# Table of minimum direct gaps for crystals that contain arsenic

Elk calculations with PBEsol gave the minimum direct gaps of the 15 crystals that contain arsenic tabulated below. The structures used here are those relaxed with r2SCAN. The mean atomic mass is not calculated but follows from the formula. Calculations of this kind do not show whether all of these crystals can be made. Some exist only on paper.

\begin{tabular}{lrrr}
\hline
crystal & structure & mean atomic mass (u) & minimum direct gap (eV) \\
\hline
Ba2AuAs & Heusler & 137 & 0.76 \\
In4AsP3 & Pm & 78 & 0.26 \\
Ga2BSbAs2 & P3m1 & 70 & 0.69 \\
Al3InAs4 & P-43m & 62 & 1.28 \\
BaMg2AsP & P3m1 & 58 & 1.57 \\
InBAsP & Pmn2\_1 & 58 & 0.17 \\
Al6SbAs5 & P3m1 & 55 & 0.74 \\
B2SbAs & R3m & 55 & 1.34 \\
Al3SbAsP & P3m1 & 51 & 0.62 \\
Al3InAs2P2 & Pmm2 & 51 & 1.28 \\
SrMg2AsP & P3m1 & 48 & 1.75 \\
Al3InAsP3 & Pmm2 & 45 & 1.44 \\
CaMg2AsP & P3m1 & 39 & 1.94 \\
NaBeAs & P6\_3/mmc & 36 & 1.40 \\
Al4AsP3 & Pm & 34 & 1.68 \\
\hline
\end{tabular}

Crystals with a larger minimum direct gap mostly have a lower mean atomic mass. Ba2AuAs is an exception: its minimum direct gap is larger than that of InBAsP (0.76 eV against 0.17 eV), yet its mean atomic mass is higher (137 u against 58 u). The minimum direct gap is largest for CaMg2AsP and smallest for InBAsP, at 1.94 eV and 0.17 eV.